**Computed band gap and effective hole mass for crystals that contain yttrium**

This entry collects 7 crystals that contain yttrium. For each one I list the band gap and effective hole mass, calculated in VASP at the r2SCAN level.

```
crystal	structure	band gap (eV)	hole mass (mₑ)
NaLiY2S4	Cm	2.2	0.603
YGa2BN4	P3m1	2.1	0.761
Y2Ge2O7	C2/m	4.7	2.737
LuYO3	C2/m	4.7	0.965
YScIn2N4	P4mm	1.0	0.745
CaY2Se4	spinel	2.6	0.754
Cs2Y2Hg2Se5S	Amm2	1.9	0.546
```

Of all rows, Y2Ge2O7 shows the largest effective hole mass, at 2.737 mₑ. The smallest effective hole mass belongs to Cs2Y2Hg2Se5S, at 0.546 mₑ. I see a tendency for the effective hole mass to be larger where the band gap is larger. Compare NaLiY2S4 and YGa2BN4. The band gap of NaLiY2S4 is larger (2.2 eV against 2.1 eV), and still its effective hole mass is smaller (0.603 mₑ against 0.761 mₑ).

Not all of these crystals are known to be makeable. Calculations like these cannot settle that, and some exist only on paper.